Band gaps calculated for crystals of space group R3m that contain sulfur

Using the unnamed code, the band gaps were calculated at the r2SCAN level for 11 crystals of space group R3m that contain sulfur, and the values are summarised in the following table. All calculations were carried out on structures relaxed beforehand with PBEsol. It should be borne in mind that the mean atomic mass is determined by the formula and not by the calculations.

```
crystal       mean atomic mass (u)  band gap (eV)
Hg5Se2S3                    125.71          0.000
YbTlSeS                     122.12          0.000
RbYb2TlSe2S2                107.25          0.000
GeSnSeS                      75.59          0.167
Cd5TeSeS3                    86.48          0.284
Sn4Se7S                      88.31          0.534
Pb5TeSeS3                   133.88          0.605
Zn4Se3S                      66.31          1.977
ZnS                          48.72          2.819
Mg4CdS5                      36.99          2.905
Mg5Se2S3                     37.56          3.451
```

Broadly speaking, the mean atomic mass and the band gap move in opposite directions: where the former is higher, the latter is usually smaller. This tendency is not without exceptions. Pb5TeSeS3 has a higher mean atomic mass than RbYb2TlSe2S2 (133.88 u against 107.25 u), yet its band gap is larger (0.605 eV against 0.000 eV).